I calculated the change in volume per atom, maximum atomic spin moment and gap between filled and empty levels of 13 nitrogen-doped crystals with r2SCAN+D3(BJ), using the unnamed plane-wave code, and the values are collected below.

```
crystal    crystal structure                     defect  change in volume (%)  max. spin moment of an atom (μB)  gap between filled and empty levels (eV)
SrTiO3                I4/mcm  N-doped, cell of 40 atoms                 0.569                              0.56                                     0.000
Ba2ZnMoO6              Fm-3m  N-doped, cell of 40 atoms                 0.369                              0.28                                     0.000
MgTa2O6               Pmn2_1  N-doped, cell of 36 atoms                 0.638                              0.61                                     1.252
InGaZnO4                 R3m  N-doped, cell of 28 atoms                 0.558                              0.48                                     0.000
SnSeS                   P3m1  N-doped, cell of 36 atoms                −1.133                              0.74                                     0.488
ZrO2                  rutile  N-doped, cell of 24 atoms                 0.922                              0.66                                     1.436
GeO2                  P3_121  N-doped, cell of 27 atoms                 0.340                              0.63                                     2.067
Ba2ScTaO6             P4/mmm  N-doped, cell of 40 atoms                 0.447                              0.52                                     0.000
HgO                     Pnma  N-doped, cell of 32 atoms                 0.397                              0.66                                     1.268
NaLiNb2O6                 R3  N-doped, cell of 40 atoms                 0.498                              0.61                                     1.013
Sr2ZrHfO6               I4/m  N-doped, cell of 30 atoms                 0.643                              0.63                                     0.000
Ga2O3                   C2/m  N-doped, cell of 30 atoms                 0.816                              0.64                                     2.120
Ba2ZrTiO6              Fm-3m  N-doped, cell of 40 atoms                 0.555                              0.58                                     0.000
```

Crystals with a larger maximum atomic spin moment mostly have a larger gap between filled and empty levels as well. N-doped SnSeS and N-doped GeO2 go against this. N-doped SnSeS has the larger maximum atomic spin moment of the two (0.74 μB against 0.63 μB), but its gap between filled and empty levels of 0.488 eV is smaller than the 2.067 eV of N-doped GeO2.